**Crystals of three elements: volume per atom and density**

The table below lists the volume per atom and density of 10 crystals of three elements, as calculated with PBE in the unnamed plane-wave code. Unlike the other quantities, the mean atomic mass is not calculated but derived from the chemical formula.

| crystal | volume per atom (Å³) | density (g/cm³) | mean atomic mass (u) |
|---|---|---|---|
| Au2RhRu2 (P1) | 15.49 | 14.99 | 139.80 |
| TaAu3P (P6_3/mmc) | 18.57 | 14.36 | 160.57 |
| Sn2PbO2 (P3m1) | 22.99 | 6.88 | 95.32 |
| ZrTeBr (P-6m2) | 26.52 | 6.23 | 99.58 |
| Ga3BSb2 (P3m1) | 21.90 | 5.86 | 77.25 |
| WTe3Cl2 (P6/mmm) | 35.91 | 4.91 | 106.26 |
| Ba3TaH9 (P-3m1) | 16.06 | 4.79 | 46.31 |
| Sc2SnS (P-3m1) | 21.08 | 4.74 | 60.17 |
| Si2GeC3 (P6_3mc) | 11.06 | 4.12 | 27.47 |
| BeCd2S3 (P4/mmm) | 22.58 | 4.04 | 55.00 |

Within this set, the highest density belongs to Au2RhRu2 (14.99 g/cm³), while the lowest density is found for BeCd2S3 (4.04 g/cm³). A higher density is, for the most part, accompanied by a higher mean atomic mass. One departure concerns Sn2PbO2 and WTe3Cl2. With a density of 6.88 g/cm³, Sn2PbO2 exceeds WTe3Cl2 (4.91 g/cm³), while its mean atomic mass, at 95.32 u, is lower than that of WTe3Cl2, at 106.26 u. Density is the mean atomic mass divided by the volume per atom. For WTe3Cl2, the volume per atom is 35.91 Å³, against 22.99 Å³ for Sn2PbO2, and this larger volume more than offsets its heavier atoms. That is why WTe3Cl2 is the less dense crystal.